For 9 crystals of three elements, the volume per atom and density were computed with MACE-MPA-0, using MACE 0.3.16. The results are given in the table. Unlike the other columns, the mean atomic mass follows from the chemical formula and needs no calculation.

```
crystal            mean atomic mass (u)  volume per atom (Å³)  density (g/cm³)
SiGe3O8 (C2/m)                     31.2                   9.3              5.6
Zr3NbO8 (R-3m)                     41.2                  11.2              6.1
YGa2N3 (P-3m1)                     45.1                  11.3              6.6
Ti2MnCo (P4/mmm)                   52.4                  13.0              6.7
Cu5SnO6 (P3m1)                     44.4                  13.1              5.6
FeNi2Pt3 (P4/mmm)                 126.4                  13.7             15.3
LaMg2Ni9 (R-3m)                    59.6                  13.7              7.2
ZrTiSi2 (Cmmm)                     48.8                  16.4              4.9
Si9Ge2Sn (P31m)                    43.1                  22.0              3.2
```

The density ranges from 3.2 g/cm³ for Si9Ge2Sn to 15.3 g/cm³ for FeNi2Pt3. The mean atomic mass and the density tend to go together in this table: a higher mean atomic mass usually comes with a higher density. ZrTiSi2 and Zr3NbO8 go against this trend. ZrTiSi2 has the higher mean atomic mass of the two (48.8 u against 41.2 u), yet its density (4.9 g/cm³) is lower than that of Zr3NbO8 (6.1 g/cm³). Density is mean atomic mass over volume per atom. For ZrTiSi2 the mean atomic mass is higher than for Zr3NbO8, but the volume per atom is larger too, 16.4 Å³ against 11.2 Å³, and this is what makes ZrTiSi2 the less dense crystal. Of the crystals in the table, 3 contain silicon. Their mean density is 4.6 g/cm³, while the others average 7.9 g/cm³.